A computational survey of work function and density of states near the Fermi level in films with (100) faces

The table below summarises the work function and density of states near the Fermi level of 13 films with (100) faces. All values were obtained from rev-vdW-DF2 calculations performed in CP2K. The calculations employ structures relaxed in advance with PBE.

```
crystal        crystal structure    film  work function (eV)  DOS within 0.2 eV of the Fermi level (states/eV per atom)
CaYAgGe(100)                C2/m  16.6 Å                3.04                                                       0.63
TiSi(100)                   Pnma   9.8 Å                3.10                                                       0.57
YScPb(100)                I4/mmm   9.0 Å                3.59                                                       1.51
LiSc2Ga2(100)             P4/mbm  10.3 Å                3.63                                                       1.00
Zr2Au(100)                I4/mmm   8.3 Å                3.70                                                       1.01
HfTiN2(100)               P4/nmm   6.3 Å                3.74                                                       0.55
LaCu2Ge2(100)             I4/mmm   6.4 Å                4.02                                                       0.57
AlIn6(100)                  C2/m   5.8 Å                4.12                                                       0.53
LaRuSi3(100)                I4mm   8.5 Å                4.21                                                       0.44
TiGaSb(100)                 Fdd2   4.0 Å                4.54                                                       0.61
Ti2SiGe3(100)                 C2   4.3 Å                4.69                                                       0.79
TiNbP2(100)                 Imm2   8.3 Å                4.71                                                       0.91
PtIr(100)                   C2/m  13.5 Å                5.88                                                       1.40
```

The density of states near the Fermi level and the work function do not appear to be related in any systematic way here. PtIr(100) shows the largest work function of the set (5.88 eV). At the other end lies CaYAgGe(100), with 3.04 eV.